Each of the 17 crystals that contain nickel in this table has its volume per atom, formation energy and maximum atomic spin moment given, calculated with PBEsol in VASP.

| crystal | structure | volume per atom (Å³) | formation energy (eV/atom) | max. spin moment of an atom (μB) |
|---|---|---|---|---|
| ZnNiO2 | Cm | 11.3 | -0.96 | 1.2 |
| FeNiO2 | P4/mmm | 9.3 | -0.73 | 3.7 |
| V2NiPt5Si8 | Pm | 14.2 | -0.60 | 0.9 |
| FeNiB2 | P2_1/c | 7.7 | -0.41 | 0.2 |
| FeNiGe | P6_3/mmc | 11.6 | -0.21 | 2.1 |
| MnCrNi2As2 | Pm | 12.8 | -0.17 | 3.0 |
| FeNi3 | Cu3Au type | 10.6 | -0.08 | 2.8 |
| CoNi8Pt3 | Pmmm | 11.7 | -0.07 | 1.8 |
| MnNi9Pt2 | P-3m1 | 11.4 | -0.07 | 3.4 |
| Mn2FeCoNi12 | I4/mmm | 10.7 | -0.06 | 3.2 |
| MnNi9PdPt | P4mm | 11.4 | -0.04 | 3.2 |
| Fe2NiPt | R3m | 12.4 | 0.03 | 2.7 |
| MnCo2Ni4Pd | Pmm2 | 11.1 | 0.03 | 2.6 |
| CoNi2Mo | Pmmm | 11.5 | 0.04 | 0.8 |
| Fe13Ni3 | P4/mmm | 11.0 | 0.04 | 2.5 |
| Co5Ni2Pt3 | P3m1 | 12.1 | 0.07 | 1.9 |
| Co4Ni5Cu3 | Pmm2 | 10.6 | 0.09 | 1.7 |

No clear link between the volume per atom and the formation energy shows up in these rows.